The band gap, ionisation energy and electron affinity shown here were obtained from HISS+SOC calculations in the unnamed code for 7 films with (010) faces. Before these calculations, all structures had been relaxed with HSE06.

| crystal | crystal structure | film | band gap (eV) | ionisation energy (eV) | electron affinity (eV) |
|---|---|---|---|---|---|
| HfO2(010) | Pnma | 9.9 Å | 6.2 | 9.21 | 2.98 |
| Ag2SnTe2Se(010) | Cmc2_1 | 13.4 Å | 1.1 | 5.43 | 4.34 |
| NbGaO4(010) | P2/c | 16.7 Å | 5.3 | 9.23 | 3.88 |
| SrAgBiSe3(010) | P2_1/m | 8.4 Å | 1.8 | 5.87 | 4.05 |
| TaGaO4(010) | P2/c | 11.2 Å | 5.7 | 9.41 | 3.70 |
| YS2(010) | C2/m | 6.4 Å | 3.0 | 5.51 | 2.51 |
| Sr2ZnBiP(010) | P2_1/m | 8.9 Å | 1.2 | 4.23 | 2.99 |

When the crystals were compared, those with a higher ionisation energy mostly also had a larger band gap. This did not hold for Ag2SnTe2Se(010) and Sr2ZnBiP(010). The ionisation energy of Ag2SnTe2Se(010) was higher, 5.43 eV against 4.23 eV, yet its band gap was smaller, 1.1 eV against 1.2 eV. At the top end, the band gap of HfO2(010) was 6.2 eV. At the bottom end was Ag2SnTe2Se(010), with a band gap of 1.1 eV.